Below are the ionisation energy and band gap of 13 films that contain gallium. All values come from PBEsol+D3(BJ) calculations run in GPAW. Relaxation of the structures had been done with PBEsol before this step.

| crystal | crystal structure | film | ionisation energy (eV) | band gap (eV) |
|---|---|---|---|---|
| AlGaO3(11-20) | R3c | 7.3 Å | 7.090 | 2.281 |
| LiGaO2(001) | P4_12_12 | 9.6 Å | 6.386 | 2.704 |
| GaInO3(10-10) | P6_3/mmc | 11.5 Å | 6.080 | 0.976 |
| GaN(10-10) | wurtzite | 8.3 Å | 5.756 | 1.713 |
| Ga2AsP(11-20) | P3m1 | 3.9 Å | 5.574 | 1.878 |
| GaInP2(11-20) | R3m | 4.0 Å | 5.544 | 1.800 |
| AlGaPN(11-20) | P3m1 | 5.2 Å | 5.437 | 1.025 |
| Al2GaAsP2(11-20) | P3m1 | 5.9 Å | 5.378 | 0.314 |
| Ga2InAsP2(010) | Imm2 | 4.0 Å | 4.969 | 1.200 |
| Ga2AsN(11-20) | P3m1 | 7.1 Å | 4.938 | 0.634 |
| AlGa2SbAs2(010) | Imm2 | 10.3 Å | 4.780 | 0.470 |
| Ga2SbAs(11-20) | – | 8 Å, As at the surface | 4.657 | 0.806 |
| GaSb(10-10) | wurtzite | 11.2 Å | 4.389 | 0.466 |

Among these crystals, AlGaO3(11-20) has the highest ionisation energy (7.090 eV) and GaSb(10-10) the lowest (4.389 eV). Looking across the table, ionisation energy and band gap tend to rise together, although the trend is not strict. The trend does not hold for Al2GaAsP2(11-20) and Ga2SbAs(11-20). Although Al2GaAsP2(11-20) has the higher ionisation energy (5.378 eV against 4.657 eV), its band gap is smaller: 0.314 eV against 0.806 eV. Another exception concerns GaInO3(10-10) and GaInP2(11-20). With 6.080 eV against 5.544 eV, GaInO3(10-10) has the higher ionisation energy of the two, but its band gap (0.976 eV) is smaller than that of GaInP2(11-20) (1.800 eV). Taking the 3 crystals that contain oxygen separately, their mean ionisation energy is 6.519 eV, and that of the others 5.142 eV.